Current results on maximum shift of a host atom and density of states near the Fermi level for point defects in crystals that contain tellurium

Below are the maximum shift of a host atom and density of states near the Fermi level for 13 point defects in crystals that contain tellurium. I obtained every value from PBEsol calculations run in the unnamed code.

\begin{tabular}{lrrrr}
\hline
crystal & crystal structure & defect & max. shift of a host atom (Å) & DOS within 0.4 eV of the Fermi level (states/eV per atom) \\
\hline
MnTe & NiAs type & Te interstitial, cell of 37 atoms & 2.31 & 0.573 \\
PdTe & P4\_2/m & Pd interstitial, cell of 33 atoms & 1.35 & 0.391 \\
Cd3Te2Se & C2 & Cu interstitial, cell of 25 atoms & 1.19 & 0.153 \\
Mo4Te6SeS & – & Mo vacancy (next to 2 Mo, 1 S and 5 Te), sheet, cell of 23 atoms & 0.82 & 0.411 \\
Ir3Te4Se4 & P-1 & Te-on-Ir antisite (site 1 of 3), cell of 33 atoms & 0.48 & 0.372 \\
GeSb2Te4 & R-3m & Te vacancy (next to 3 Sb and 3 Te), cell of 27 atoms & 0.47 & 0.519 \\
PtTe2 & CdI2 type & Te-on-Pt antisite, cell of 27 atoms & 0.25 & 0.430 \\
Cr5Te8 & C2/m & Cr vacancy (site 2 of 3), cell of 25 atoms & 0.24 & 0.482 \\
ZrTaTe2Se2 & P2/m & Zr-on-Se antisite, cell of 24 atoms & 0.22 & 0.531 \\
Ag3BiTe4 & C2/m & Ag-on-Te antisite (next to 5 Ag and 1 Bi), cell of 24 atoms & 0.21 & 0.428 \\
TiZnTe4 & P2/m & Zn vacancy, cell of 23 atoms & 0.17 & 0.541 \\
GeSn2Te4 & C2/m & Te vacancy (5-fold site), cell of 34 atoms & 0.15 & 0.388 \\
ReMoTe2S2 & Imm2 & Te vacancy (next to 1 Mo and 2 Re), cell of 23 atoms & 0.08 & 0.395 \\
\hline
\end{tabular}

The values of density of states near the Fermi level do not follow the maximum shift of a host atom in any obvious way. The Te interstitial in MnTe comes out with the largest maximum shift of a host atom in the table, 2.31 Å, while the smallest maximum shift of a host atom, 0.08 Å, belongs to the Te vacancy in ReMoTe2S2.